Films with (100) faces: calculated ionisation energy, electron affinity and minimum direct gap

Calculated with PBEsol in Quantum ESPRESSO, the ionisation energy, electron affinity and minimum direct gap of 7 films with (100) faces are collected in the table below. All geometries come from an earlier relaxation with PBE.

```json
[
  {"crystal": "Pb3TeSe2(100)", "crystal structure": "Immm", "film": "8.9 Å", "ionisation energy (eV)": 4.67, "electron affinity (eV)": 3.88, "minimum direct gap (eV)": 0.8},
  {"crystal": "Nb2O5(100)", "crystal structure": "C2/m", "film": "19.4 Å", "ionisation energy (eV)": 5.90, "electron affinity (eV)": 4.46, "minimum direct gap (eV)": 2.0},
  {"crystal": "HfO2(100)", "crystal structure": "P4_2/nmc", "film": "7.2 Å", "ionisation energy (eV)": 5.96, "electron affinity (eV)": 2.10, "minimum direct gap (eV)": 3.9},
  {"crystal": "ZrTiO4(100)", "crystal structure": "–", "film": "8 Å, O at the surface", "ionisation energy (eV)": 6.87, "electron affinity (eV)": 3.94, "minimum direct gap (eV)": 3.2},
  {"crystal": "ZrHfTi2O8(100)", "crystal structure": "I-4m2", "film": "10.2 Å", "ionisation energy (eV)": 7.08, "electron affinity (eV)": 4.11, "minimum direct gap (eV)": 3.1},
  {"crystal": "CO2(100)", "crystal structure": "P4_12_12", "film": "4.1 Å", "ionisation energy (eV)": 8.07, "electron affinity (eV)": 3.36, "minimum direct gap (eV)": 4.8},
  {"crystal": "SiO2(100)", "crystal structure": "rutile", "film": "8.5 Å", "ionisation energy (eV)": 8.63, "electron affinity (eV)": 4.09, "minimum direct gap (eV)": 4.5}
]
```

Of all entries, CO2(100) has the largest minimum direct gap at 4.8 eV, while Pb3TeSe2(100) has the smallest at 0.8 eV. As a general tendency, a larger minimum direct gap goes with a higher ionisation energy in this table. One exception: HfO2(100) has the larger minimum direct gap (3.9 eV against 3.1 eV for ZrHfTi2O8(100)), yet its ionisation energy (5.96 eV) is lower than that of ZrHfTi2O8(100) (7.08 eV).